Here we give calculated formation energy, mean nearest-neighbour distance, lattice parameter c and lattice parameter b for 10 crystals of space group Amm2 that contain oxygen. All values come from TPSS runs in VASP 6.6.1.

```
crystal	formation energy (eV/atom)	mean nearest-neighbour distance (Å)	c (Å)	b (Å)
Ba3HfTi2O9	-3.29	2.124	5.818	5.80
BaCaSn2O6	-2.24	2.165	5.858	5.80
ScPb2BiO6	-1.66	2.142	5.999	5.95
BaCaZr2O6	-3.31	2.166	5.982	5.88
Ba3Ti2SnO9	-2.90	2.127	5.790	5.77
Ba3ZrTi2O9	-3.26	2.122	5.852	5.83
ScTaPb2O6	-2.42	2.064	5.868	5.80
ScNbPb2O6	-2.31	2.056	5.935	5.83
BaCaHf2O6	-3.40	2.165	5.906	5.83
BaCaTi2O6	-3.19	2.062	5.613	5.59
```

Crystals with a larger lattice parameter b tend to have a larger lattice parameter c as well. Despite a lattice parameter b of 5.83 Å, larger than the 5.80 Å of ScTaPb2O6, Ba3ZrTi2O9 has a lattice parameter c of 5.852 Å, which is smaller than the 5.868 Å of ScTaPb2O6. The largest lattice parameter b in the table belongs to ScPb2BiO6 (5.95 Å), the smallest to BaCaTi2O6 (5.59 Å).